Computed density of states near the Fermi level and Fermi velocity across crystals that contain copper

Here are density of states near the Fermi level and Fermi velocity for 17 crystals that contain copper. Every value was calculated with AM05, using SIESTA 5.4.2. Before these runs, all structures were relaxed with PBEsol.

```
crystal   structure  DOS within 0.2 eV of the Fermi level (states/eV per atom)  mean Fermi velocity (×10⁵ m/s)
CoCuW2       P4/mmm                                                       0.95                           3.839
Co2NiCu         R3m                                                       0.88                           3.222
NiCu           R-3m                                                       0.93                           3.253
Ti2CoCu      P4/mmm                                                       1.14                           2.778
CuPtSeO         R3m                                                       0.62                           4.002
TiCuRuW        P4mm                                                       0.69                           3.299
In2CuAu       P-3m1                                                       0.41                          10.515
Co2NiCu      I4/mmm                                                       1.18                           2.637
Nb2CoCu      P4/mmm                                                       0.92                           3.202
Cu2PI          R-3m                                                       0.53                           6.566
Al3Cu          R-3m                                                       0.41                           9.208
LaCu2        P6/mmm                                                       0.59                           5.585
CoCu           R-3m                                                       1.02                           3.307
AlCu           R-3m                                                       0.32                           9.372
CrCuTe2       P-3m1                                                       0.30                           4.386
CoCu           C2/m                                                       0.85                           3.004
AlNiCuMo       Pmmm                                                       1.04                           2.557
```

- Crystals with a higher Fermi velocity mostly have a lower density of states near the Fermi level, though not in every case.
- Compare CoCu (R-3m) with CoCu (C2/m): CoCu (R-3m) has the higher Fermi velocity, 3.307 ×10⁵ m/s against 3.004 ×10⁵ m/s, while its density of states near the Fermi level of 1.02 states/eV per atom is higher than the 0.85 states/eV per atom of CoCu (C2/m).
- In2CuAu has the highest Fermi velocity here (10.515 ×10⁵ m/s), and AlNiCuMo the lowest (2.557 ×10⁵ m/s).